## Effective hole mass and band gap for a set of crystals of three elements

For 6 crystals of three elements, the effective hole mass and band gap were calculated with r2SCAN, using GPAW 26.7.0. The values are collected below. Before these calculations, the structures had been relaxed with PBEsol.

| crystal | hole mass (mₑ) | band gap (eV) |
|---|---|---|
| MgHg2Te3 (P3m1) | 0.1 | 0.36 |
| MgZn2Te3 (P3m1) | 0.3 | 1.96 |
| Zn4SeS3 (Pm) | 0.4 | 2.46 |
| CsInO2 (P6_3/mmc) | 1.0 | 2.76 |
| K4HI3 (P4/mmm) | 9.0 | 3.87 |
| GaAl3N4 (Cm) | 0.7 | 4.18 |

The band gap ranges from 0.36 eV for MgHg2Te3 up to 4.18 eV for GaAl3N4. As a tendency, the crystals with the larger effective hole masses are also those with the larger band gaps, with some exceptions. This does not hold for CsInO2 against GaAl3N4. With 1.0 mₑ its effective hole mass is larger than the 0.7 mₑ of GaAl3N4, but its band gap is smaller: 2.76 eV compared with 4.18 eV.